## Table of transverse speed of sound and mean nearest-neighbour distance for crystals that contain selenium

The table below gives the transverse speed of sound and mean nearest-neighbour distance of 11 crystals that contain selenium, calculated with SevenNet-0 in SevenNet.

| crystal | transverse speed of sound (km/s) | mean nearest-neighbour distance (Å) |
|---|---|---|
| Cd3Pb3Te3Se2S (Cm) | 1.41 | 2.944 |
| MgSe (rock salt) | 2.81 | 2.756 |
| MgZnSe2 (P4/mmm) | 2.51 | 2.725 |
| Hg5Se2S3 (Cm) | 1.23 | 2.621 |
| Zn2TeSe (P3m1) | 1.65 | 2.544 |
| PtSnSeS3 (Ima2) | 1.54 | 2.459 |
| Zr2SeN (R-3m) | 2.97 | 2.438 |
| Zn2SeS (P-4m2) | 2.36 | 2.404 |
| Al2TeSeS (Cc) | 1.98 | 2.382 |
| Ge3Se4O2 (P1) | 1.70 | 2.073 |
| Bi2SeO6 (Ccce) | 1.95 | 1.980 |

- In the table, Zr2SeN has the highest transverse speed of sound and Hg5Se2S3 the lowest transverse speed of sound, with values of 2.97 km/s and 1.23 km/s respectively.
- Across these crystals, the transverse speed of sound and the mean nearest-neighbour distance vary without any clear relation to each other.
- Of the crystals in the table, 5 contain sulfur. Their mean transverse speed of sound is 1.70 km/s, while that of the others is 2.27 km/s.